## Status of the minimum direct gaps calculations for crystals that contain phosphorus

In this round I calculated minimum direct gaps for 8 crystals that contain phosphorus using VASP 6.6.1 with G0W0@PBEsol, and I list the values here. For the structures I used geometries previously relaxed with PBE+D3(BJ). Unlike the other columns, the mean atomic mass needs no calculation beyond the formula.

\begin{tabular}{lrr}
\hline
crystal & minimum direct gap (eV) & mean atomic mass (u) \\
\hline
VInP2Br2 (Pm) & 0.49 & 65 \\
VInP2I2 (Pm) & 0.81 & 80 \\
Al2PBr (R3m) & 1.28 & 41 \\
In2PBr (R3m) & 1.74 & 85 \\
Ga2PBr (R3m) & 1.90 & 63 \\
GaBP2 (R3m) & 1.96 & 36 \\
SiPBr (Ima2) & 2.25 & 46 \\
AlB3PN3 (Pmm2) & 2.45 & 17 \\
\hline
\end{tabular}

Broadly, a crystal with a larger minimum direct gap has a lower mean atomic mass in these results. The trend does not hold for In2PBr and VInP2Br2. Although the minimum direct gap of In2PBr is larger (1.74 eV compared with 0.49 eV), its mean atomic mass of 85 u is higher than the 65 u of VInP2Br2.